# Calculated band gaps for crystals of space group I2_12_12_1

The rows hold 12 crystals of space group I2_12_12_1. Their band gaps are calculated values, obtained with HSE06@PBE in GPAW. r2SCAN was used for the relaxation that preceded these calculations. Mean atomic mass comes from the formula alone, not from the calculations.

```
crystal	band gap (eV)	mean atomic mass (u)
Hf3SnO8	5.6	65.18
LaHfNO2	3.7	72.68
GeSeS	2.8	61.22
SnSeS	2.5	76.58
MgGeAsP	2.0	50.71
AlAgTeS	1.9	73.63
Cd2SeS	1.6	83.96
AlBAs2	1.5	46.91
InAgTeS	1.0	95.59
SiGe	1.0	50.36
MgSnSeC	0.9	58.50
SiSn	0.7	73.40
```

Across these rows, mean atomic mass and band gap vary without a clear pattern.